For this exercise we calculated the volume per atom, formation energy and net spin moment per atom of 9 crystals of space group Fm-3m with PBE, using VASP 6.6.1, and collected the results in the table. No calculation is behind the mean atomic mass. The formula of each crystal determines it.

| crystal | volume per atom (Å³) | formation energy (eV/atom) | net moment per atom (μB) | mean atomic mass (u) |
|---|---|---|---|---|
| La6CoHg22 | 26.9 | -0.25 | 0.04 | 182.94 |
| Y6Al7Fe16 | 15.8 | -0.23 | 0.86 | 55.72 |
| Ti6Ga16Co7 | 14.2 | -0.37 | 0.00 | 62.60 |
| Y6Ni16Si7 | 14.0 | -0.68 | 0.00 | 57.56 |
| Hf6Ni16Ge7 | 13.4 | -0.59 | 0.00 | 86.84 |
| Ta6Be15Ni8 | 10.5 | -0.41 | 0.00 | 58.29 |
| V2Fe21B6 | 10.2 | -0.25 | 1.27 | 46.19 |
| Ga2Fe12Co9B6 | 10.1 | -0.21 | 1.13 | 48.44 |
| Cr8Fe15C6 | 9.8 | -0.01 | 0.88 | 45.71 |

In most cases, the crystal with the larger net spin moment per atom also has the higher formation energy. A counterexample is found in V2Fe21B6 and Cr8Fe15C6: 1.27 μB against 0.88 μB in net spin moment per atom, so V2Fe21B6 has the larger net spin moment per atom, but -0.25 eV/atom against -0.01 eV/atom in formation energy, so its formation energy is lower.